We calculated the minimum direct gaps of 10 crystals of space group R3 with PBE+D3(BJ), using GPAW 26.7.0. The values are collected below. Before these calculations, all structures had been relaxed with PBE. The mean atomic mass is not a calculated result. It follows from the formula.

| crystal | mean atomic mass (u) | minimum direct gap (eV) |
|---|---|---|
| Ga5InN6 | 45.62 | 1.3 |
| Zn4SiGeSn2O12 | 39.58 | 1.4 |
| AlGa3O6 | 33.21 | 3.2 |
| Al3InO6 | 29.18 | 3.6 |
| AlGaIn2S6 | 51.87 | 0.8 |
| MgZn5O6 | 37.27 | 1.1 |
| AlInO3 | 37.96 | 2.6 |
| Al3BiO6 | 38.59 | 2.8 |
| AlGa5N6 | 38.30 | 2.2 |
| AlGaO3 | 28.94 | 3.7 |

Crystals with a larger minimum direct gap mostly have a lower mean atomic mass. Al3BiO6 goes against this tendency. Its minimum direct gap is larger than that of MgZn5O6 (2.8 eV against 1.1 eV), yet its mean atomic mass is higher (38.59 u against 37.27 u).